## Results for crystals of 5 elements: minimum direct gap and effective electron mass

For 9 crystals of 5 elements, the table gives the minimum direct gap and effective electron mass as calculated with vdW-DF-C09. The calculations were run in SIESTA. The calculations start from structures that were relaxed earlier with PBEsol. The mean atomic mass is taken from the formula of each crystal and does not come from the calculations.

```
crystal       structure  mean atomic mass (u)  minimum direct gap (eV)  electron mass (mₑ)
Ca2MgP2H4O10        P-1                 17.39                      5.7               0.468
Li2H6SeSO10          P1                 14.55                      4.0               0.889
Na2H6SeSO10          P1                 16.15                      4.0               0.890
SrZrSnPbO6          I-4                 60.07                      3.3               0.420
Ag2H6SeSO10          P1                 24.64                      1.7               0.600
BaNaZrBiO6        F-43m                 55.65                      1.3               0.331
Rb2SnPbIBr5        Pmmm                102.33                      0.7               0.138
K2SnPbIBr5         Pmmm                 93.05                      0.6               0.137
Tl2SnPbIBr5        Pmmm                126.11                      0.5               0.123
```

The minimum direct gap ranges from 0.5 eV for Tl2SnPbIBr5 to 5.7 eV for Ca2MgP2H4O10. As a general tendency, the mean atomic mass and the minimum direct gap move in opposite directions: crystals whose mean atomic mass is higher usually have a smaller minimum direct gap. Li2H6SeSO10 and Ca2MgP2H4O10 are one counterexample. The mean atomic mass of Ca2MgP2H4O10 (17.39 u) is higher than that of Li2H6SeSO10 (14.55 u), but the minimum direct gap of Ca2MgP2H4O10 (5.7 eV) is larger than that of Li2H6SeSO10 (4.0 eV). Taken together, the 3 crystals in the table that contain bromine have a mean minimum direct gap of 0.6 eV. For the other crystals, the mean is 3.3 eV.

These results do not tell whether every crystal listed can actually be made. Some are known only from calculations.